## Calculated gap between filled and empty levels and distance to the site's neighbours for point defects in crystals that contain oxygen

We ran PBEsol calculations in GPAW 26.7.0 for 9 point defects in crystals that contain oxygen. The table gives the resulting gap between filled and empty levels and distance to the site's neighbours for each of them.

| crystal | crystal structure | defect | gap between filled and empty levels (eV) | mean distance to neighbours (Å) |
|---|---|---|---|---|
| SiGeN2O | Cm | 16.7% Al | 0.00 | 1.82 |
| SiGeO4 | Cmmm | 25% N, +2% biaxial strain in the (001) plane | 0.02 | 1.88 |
| GeO2 | P4_2/mnm | Al-doped, cell of 24 atoms | 0.00 | 1.90 |
| W3MoO12 | P4mm | Ta-doped, cell of 32 atoms | 0.00 | 1.93 |
| TiGe3O8 | C2/m | 6.25% N | 0.70 | 1.94 |
| WO3 | P-42_1m | 25% Bi | 0.00 | 2.06 |
| NaRhO2 | R-3m | 25% Mg, −3% biaxial strain in the (0001) plane | 0.23 | 2.14 |
| HfSnO4 | I4_1md | 12.5% N | 0.35 | 2.14 |
| La2SO2 | P-3m1 | Y-doped, cell of 30 atoms | 2.95 | 2.27 |

In most cases, the crystal with the larger distance to the site's neighbours also has the larger gap between filled and empty levels. An exception: WO3 with 25% Bi has a distance to the site's neighbours of 2.06 Å and SiGeO4 with 25% N one of 1.88 Å, so the distance to the site's neighbours of WO3 with 25% Bi is larger. Even so, the gap between filled and empty levels of WO3 with 25% Bi (0.00 eV) is smaller than that of SiGeO4 with 25% N (0.02 eV).